**Longitudinal speed of sound, elastic constant C44 and transverse speed of sound for a set of crystals of two elements**

Calculations with PET-OMat-S in UPET gave the longitudinal speed of sound, elastic constant C44 and transverse speed of sound of 10 crystals of two elements, which are listed in the table. The column of mean atomic mass was derived from the chemical formula alone and was not calculated.

| crystal | longitudinal speed of sound (km/s) | C44 (GPa) | mean atomic mass (u) | transverse speed of sound (km/s) |
|---|---|---|---|---|
| RuSi (P2_13) | 6.16 | 123.32 | 64.58 | 3.3 |
| BAs (zinc blende) | 7.50 | 136.43 | 42.87 | 4.8 |
| Ni2Bi3 (P-3m1) | 2.63 | 17.91 | 148.87 | 0.9 |
| CuI (zinc blende) | 3.15 | 18.60 | 95.22 | 1.5 |
| HgS (P6_3mc) | 3.12 | 14.28 | 116.33 | 1.5 |
| Tl4C3 (R-3m) | 3.14 | 20.46 | 121.94 | 1.7 |
| Zr3N4 (Fd-3m) | 7.26 | 99.54 | 47.10 | 3.7 |
| MnAl3 (Cu3Au type) | 6.91 | 67.45 | 33.97 | 3.9 |
| Pd3Sn7 (Im-3m) | 3.19 | 7.83 | 115.02 | 1.0 |
| CoCu (R-3m) | 5.41 | 57.96 | 61.24 | 2.8 |

In most pairs of crystals, the one with the higher longitudinal speed of sound had the lower mean atomic mass. RuSi and CoCu did not fit this. The longitudinal speed of sound of RuSi was higher (6.16 km/s against 5.41 km/s), but its mean atomic mass, 64.58 u, was higher than the 61.24 u of CoCu. BAs came out with the highest longitudinal speed of sound (7.50 km/s), while Ni2Bi3 had the lowest (2.63 km/s).